## Calculated mean nearest-neighbour distance, shear modulus and elastic constant C12 for crystals of space group R-3m that contain nitrogen

Below you will find mean nearest-neighbour distance, shear modulus and elastic constant C12 of 9 crystals of space group R-3m that contain nitrogen. The numbers come from MACE-MPA-0 calculations run in MACE 0.3.16.

| crystal | mean nearest-neighbour distance (Å) | shear modulus (GPa) | C12 (GPa) |
|---|---|---|---|
| Ti3NO3 | 1.9489 | 48.99 | 166 |
| Y3AlN4 | 2.3406 | 83.94 | 133 |
| Y2ScGaN4 | 2.2983 | 87.01 | 121 |
| VMoN2 | 2.0957 | 90.25 | 198 |
| YSc2In2N5 | 2.3290 | 93.80 | 108 |
| Hf3Cr2N5 | 2.1541 | 101.42 | 177 |
| Ti3V2CN4 | 2.0871 | 127.34 | 150 |
| Sc5Al2N7 | 2.1848 | 145.99 | 127 |
| Hf5C4N | 2.2869 | 196.48 | 153 |

In most cases a larger mean nearest-neighbour distance goes along with a lower elastic constant C12. The trend breaks for Y3AlN4 and Y2ScGaN4. With 2.3406 Å against 2.2983 Å, the mean nearest-neighbour distance of Y3AlN4 is larger, while its elastic constant C12 of 133 GPa is higher than the 121 GPa of Y2ScGaN4. The same kind of exception shows up for VMoN2 and Ti3NO3. Although VMoN2 has the larger mean nearest-neighbour distance of the two (2.0957 Å vs. 1.9489 Å), its elastic constant C12 of 198 GPa is higher than the 166 GPa of Ti3NO3. The largest mean nearest-neighbour distance in the table belongs to Y3AlN4, at 2.3406 Å, and the smallest to Ti3NO3, at 1.9489 Å.